### Calculated density of states near the Fermi level and maximum atomic spin moment of point defects in crystals that contain iridium

For 13 point defects in crystals that contain iridium, the density of states near the Fermi level and maximum atomic spin moment given below were obtained from PBEsol calculations carried out in VASP.

| crystal | crystal structure | defect | DOS within 0.4 eV of the Fermi level (states/eV per atom) | max. spin moment of an atom (μB) |
|---|---|---|---|---|
| Co3Ir | Cmmm | 4.17% Zn | 1.320 | 1.7 |
| Co3Ir2 | P-6m2 | 8.33% Ni | 1.244 | 1.7 |
| Co2Ir | P-3m1 | 12.5% Ni, −0.8% biaxial strain in the (0001) plane | 1.081 | 1.7 |
| PtIr6 | Immm | 25% Co | 1.030 | 1.4 |
| TaCo2Ir | P4/mmm | Co-on-Ta antisite, cell of 32 atoms | 1.015 | 1.9 |
| CoIrSiGe | P2_1 | Si vacancy, cell of 31 atoms | 0.585 | 0.5 |
| Mn3AlIr4 | Im-3m | Si-doped, cell of 32 atoms | 0.570 | 3.5 |
| Al5Co2Ni2Ir | R3m | 20% Sn | 0.566 | 0.1 |
| MnIrSb | half-Heusler | Ir vacancy, cell of 23 atoms | 0.471 | 3.5 |
| Al4Co2NiIr | Pmmm | 12.5% Cu | 0.431 | 0.4 |
| Al3CoNiIr | P4mm | 8.33% Ge | 0.407 | 0.5 |
| MnIrB2P2 | P1 | S-doped, cell of 36 atoms | 0.378 | 2.2 |
| Al2CoIr | P4/mmm | 12.5% Ga | 0.321 | 0.3 |

A comparison of the density of states near the Fermi level and maximum atomic spin moment columns reveals no consistent trend. The 3 crystals that contain manganese have a mean maximum atomic spin moment of 3.1 μB, compared with 1.0 μB for the others.